We calculate the maximum zone-centre phonon frequency without LO shift and elastic constant C12 of 9 crystals that contain cadmium. We use PET-OMAD-S and run the calculations in UPET 0.3.1. The table below shows the results.

| crystal | structure | max. phonon at Γ, no LO shift (cm⁻¹) | C12 (GPa) |
|---|---|---|---|
| CdHgTeS | P3m1 | 237 | 43 |
| Li4Ga2CdPd | R3m | 393 | 38 |
| Mg2CdPCl3 | P4/mmm | 335 | 25 |
| Ti2CdN2 | P4mm | 646 | 189 |
| CdHgS2 | R3m | 290 | 49 |
| Zn4CdTe5 | R3m | 198 | 32 |
| CdPbTe2 | P3m1 | 143 | 21 |
| CdCO3 | R-3c | 1378 | 97 |
| Cd6TeSe2S3 | P31m | 264 | 45 |

The maximum zone-centre phonon frequency without LO shift and the elastic constant C12 tend to rise together. A higher maximum zone-centre phonon frequency without LO shift usually goes with a higher elastic constant C12. CdHgTeS has a maximum zone-centre phonon frequency without LO shift of 237 cm⁻¹ and an elastic constant C12 of 43 GPa. Mg2CdPCl3 has a higher maximum zone-centre phonon frequency without LO shift, 335 cm⁻¹. Its elastic constant C12, 25 GPa, is nonetheless lower. This pair goes against the trend. We see the same break with Li4Ga2CdPd and CdHgS2. For Li4Ga2CdPd, the maximum zone-centre phonon frequency without LO shift is 393 cm⁻¹ and the elastic constant C12 is 38 GPa. For CdHgS2, the maximum zone-centre phonon frequency without LO shift is 290 cm⁻¹ and the elastic constant C12 is 49 GPa. So Li4Ga2CdPd has the higher maximum zone-centre phonon frequency without LO shift, yet its elastic constant C12 is lower.